**Calculated ionisation energy and layer spacing of sheets that contain sulfur**

The table below gives the ionisation energy and layer spacing of 8 sheets that contain sulfur, which I calculated with PBE+D3(BJ) in SIESTA.

```
crystal	form	ionisation energy (eV)	layer spacing (Å)
SnS2	2 layers	6.7	5.715
SnSeS	2 layers	6.1	5.933
ZnCdP2S6	2 layers	6.1	6.482
Ga2SeS	4 layers	5.3	7.778
GaInS2	2 layers	6.2	7.910
InS	2 layers	6.0	8.017
Sb2S3	2 layers	5.7	8.710
Bi2Te2S	2 layers	5.1	9.870
```

Where the ionisation energy is higher, the layer spacing tends to be smaller. The tendency does not hold for InS and Ga2SeS. Although InS has the higher ionisation energy, 6.0 eV compared with 5.3 eV, its layer spacing of 8.017 Å is larger than the 7.778 Å of Ga2SeS. The layer spacing is largest for Bi2Te2S and smallest for SnS2.